# Properties of crystals that contain zinc: minimum direct gaps

Listed here are 16 crystals that contain zinc with their minimum direct gaps. The values were calculated with PBEsol, using GPAW. The mean atomic mass requires no calculation beyond the formula itself.

```
crystal     structure  minimum direct gap (eV)  mean atomic mass (u)
Mg3ZnF8          Cmmm                    5.687                  24.2
MgZnSi2N4        P2_1                    4.005                  25.2
Mg3ZnO4          P3m1                    2.142                  25.3
Mg2ZnO3          Pmmm                    2.588                  27.0
MgZn3F8          Immm                    4.096                  31.0
MgZn4O5           I-4                    1.109                  36.6
Zn4Ga2O7     P6_3/mmc                    0.896                  39.5
Sr2ZnMoO6       Fm-3m                    2.273                  43.3
MgZn3S4         I-42m                    2.331                  43.6
CaZn2SeS2        P3m1                    1.589                  52.3
KZnAs           P-6m2                    0.422                  59.8
MgZn3Se4           Pm                    1.452                  67.0
Zn5Te2S3           C2                    1.478                  67.8
MgZn2Te3        P-4m2                    1.474                  89.6
ZnCu2SiTe4      I-42m                    0.258                  91.4
Zn2BeHgTe4         Pm                    0.866                 106.3
```

No crystal in the table exceeds the minimum direct gap of Mg3ZnF8, which is 5.687 eV, and none falls below that of ZnCu2SiTe4, which is 0.258 eV. A larger minimum direct gap generally goes with a lower mean atomic mass in this table, with some exceptions. One exception is CaZn2SeS2: its minimum direct gap of 1.589 eV is larger than the 1.109 eV of MgZn4O5, but its mean atomic mass, 52.3 u, is higher than that of MgZn4O5, 36.6 u. The 9 crystals that contain magnesium have a mean minimum direct gap of 2.765 eV, against 1.112 eV for the others.

These calculations say nothing about whether each crystal can be prepared, and some of them exist only on paper.